Point defects in crystals that contain selenium: maximum atomic spin moment, distance to the site's neighbours and change in volume per atom

Calculations with PBEsol, carried out in the unnamed plane-wave code, yielded the maximum atomic spin moment, distance to the site's neighbours and change in volume per atom of the 13 point defects in crystals that contain selenium shown in the table.

| crystal | crystal structure | defect | max. spin moment of an atom (μB) | mean distance to neighbours (Å) | change in volume (%) |
|---|---|---|---|---|---|
| PtSn3SeS7 | R3m | As-doped, cell of 48 atoms | 0.26 | 2.6783 | 0.3 |
| SrGa2Te2Se2 | Cccm | Sb-doped, cell of 28 atoms | 0.27 | 2.6252 | 0.7 |
| InAgSe2O8 | C2/m | N-doped, cell of 48 atoms | 0.28 | 1.6890 | −0.7 |
| BaAl2Se2S2 | Cccm | 25% As | 0.37 | 2.4525 | 0.0 |
| Na4SeSO8 | F222 | N-doped, cell of 28 atoms | 0.51 | 1.7296 | 1.1 |
| Cu2ZnSnSe4 | I-4 | 20% Cr | 2.34 | 2.3609 | −1.9 |
| NiSbSe | P2_13 | Cr-doped, cell of 24 atoms | 2.37 | 2.5531 | 1.2 |
| CrNiSe2 | P-3m1 | Bi-doped, cell of 36 atoms | 2.68 | 2.6851 | 1.6 |
| BaSc2Se4O12 | P-1 | Fe-doped, cell of 38 atoms | 2.68 | 1.7341 | −0.8 |
| NaCrSe2 | R-3m | I-doped, cell of 28 atoms | 2.95 | 2.8190 | 2.6 |
| ThMnSe3 | Cmcm | 16.7% P | 3.61 | 2.7120 | −9.4 |
| MgMnCr4Se8 | F-43m | Ti-doped, cell of 28 atoms | 4.03 | 2.5709 | −0.1 |
| MnGa2Se4 | I-4 | Al-doped, cell of 35 atoms | 4.04 | 2.4213 | −0.6 |

The maximum atomic spin moment ranges from 0.26 μB for As-doped PtSn3SeS7 to 4.04 μB for Al-doped MnGa2Se4. No consistent connection is found here between distance to the site's neighbours and maximum atomic spin moment.

Although the distance to the site's neighbours is almost equal for As-doped PtSn3SeS7 (2.6783 Å) and ThMnSe3 with 16.7% P (2.7120 Å), the maximum atomic spin moment differs markedly, being 0.26 μB and 3.61 μB respectively. The mean maximum atomic spin moment is 3.89 μB among the 3 crystals that contain manganese and 1.47 μB among the others.